# Results for crystals that contain barium: volume per atom, maximum atomic spin moment, band gap on the k-point mesh and formation energy

In this table you will find 16 crystals that contain barium. I computed their volume per atom, maximum atomic spin moment, band gap on the k-point mesh and formation energy with PBE+U, running VASP. Zero stands for any gap under 0.1 eV.

```
crystal                volume per atom (Å³)  max. spin moment of an atom (μB)  gap on the k-point mesh (eV)  formation energy (eV/atom)
Ba2EuCd3O6 (P6_322)                    20.7                              6.67                          0.00                      -2.066
Ba3NiIr2O9 (P6_3/mmc)                  13.9                              1.81                          0.00                      -2.081
BaLu2Co2O7 (C2/m)                      12.1                              2.12                          0.00                      -2.729
Ba4SrMn5O15 (P4/mmm)                   12.6                              3.70                          0.00                      -2.399
BaSr2Mn2O7 (I4/mmm)                    13.2                              3.28                          0.00                      -2.572
Ba5Cr3Co2O14 (P1)                      14.8                              2.65                          0.96                      -2.440
Ba2SrCr3O9 (P1)                        13.3                              2.14                          0.97                      -2.570
BaVGe3O9 (P-6c2)                       15.0                              1.00                          1.76                      -2.418
BaVCrO4 (Pmmn)                         14.2                              2.92                          1.90                      -2.683
BaCrInF7 (C2/c)                        15.5                              3.77                          1.91                      -3.262
BaEu2MoO6 (Fm-3m)                      17.0                              6.74                          2.00                      -2.584
Ba4Fe2O7 (P2_1/c)                      16.9                              4.14                          2.26                      -2.550
Ba4MnNiO6 (Cc)                         18.0                              4.44                          2.29                      -2.462
BaEu3Cl4F4 (P4mm)                      21.3                              6.74                          2.79                      -3.567
Ba2MnFeF8 (P2_1/m)                     16.5                              4.66                          3.34                      -3.471
Ba4Mn3F14 (P-62m)                      16.5                              4.67                          3.96                      -3.671
```

If I compare two crystals from the table, the one with the larger volume per atom more often than not has the larger maximum atomic spin moment. I would point to BaVGe3O9 and Ba4SrMn5O15 as a case that goes against this. Although BaVGe3O9 has the larger volume per atom (15.0 Å³, compared with 12.6 Å³), its maximum atomic spin moment (1.00 μB) is smaller than that of Ba4SrMn5O15 (3.70 μB). BaEu2MoO6 and Ba4Fe2O7 have nearly the same volume per atom (17.0 Å³ and 16.9 Å³), but their maximum atomic spin moment differs clearly: 6.74 μB against 4.14 μB.